# Calculated maximum atomic spin moment and band gap for crystals of space group R3 that contain oxygen

In this section we compare 8 crystals of space group R3 that contain oxygen. With revTPSS in VASP 6.6.1, we calculate their maximum atomic spin moment and band gap, which the table lists. The calculations use crystal structures that we relax beforehand with PBE.

| crystal | max. spin moment of an atom (μB) | band gap (eV) |
|---|---|---|
| CoCuGe2O6 | 2.70 | 0.00 |
| LaRu2BiO6 | 0.86 | 0.00 |
| CrCuGe2O6 | 2.76 | 0.41 |
| InFe2BiO6 | 3.81 | 0.92 |
| LaFe2BiO6 | 3.78 | 1.13 |
| ScFe2BiO6 | 3.80 | 1.17 |
| CsNiP3O9 | 1.70 | 2.26 |
| KNiP3O9 | 1.69 | 2.33 |

In this table, the band gap and the maximum atomic spin moment show no clear relation.